This table holds calculated band gaps for 14 crystals that contain cadmium. The method is PW91, and the program is VASP. All structures were first relaxed with PBEsol. The calculations here then started from them. The mean atomic mass is not a calculated result. It follows from the formula.

\begin{tabular}{lrrr}
\hline
crystal & structure & band gap (eV) & mean atomic mass (u) \\
\hline
Cd10Te8SeS & Pm & 0.4 & 112.8 \\
CdHg4S5 & I-4m2 & 0.0 & 107.5 \\
Zn6Cd2SeS7 & P3m1 & 1.4 & 57.5 \\
MnCdBi2 & P4/nmm & 0.0 & 146.3 \\
MnCdSeS & R3m & 0.0 & 69.6 \\
CdSnO3 & C2/m & 0.9 & 55.8 \\
Ti2ZnCdO6 & R3 & 3.1 & 37.0 \\
CaCd2BiAs & P3m1 & 0.0 & 109.8 \\
CdHgTeS & P3m1 & 0.0 & 118.2 \\
ZnCdSe2 & P3m1 & 0.8 & 83.9 \\
Zn5CdTe5O & P3m1 & 0.0 & 91.1 \\
CdPtH6 & R-3 & 1.0 & 39.2 \\
Zn5CdTe5Se & P3m1 & 0.5 & 96.4 \\
CdPtF6 & R-3 & 2.3 & 52.7 \\
\hline
\end{tabular}

Crystals with a larger band gap mostly have a lower mean atomic mass. MnCdSeS and Cd10Te8SeS are one counterexample. The band gap of Cd10Te8SeS (0.4 eV) is larger than that of MnCdSeS (0.0 eV), but the mean atomic mass of Cd10Te8SeS (112.8 u) is higher than that of MnCdSeS (69.6 u). Band gaps calculated with PW91 are usually smaller than measured ones.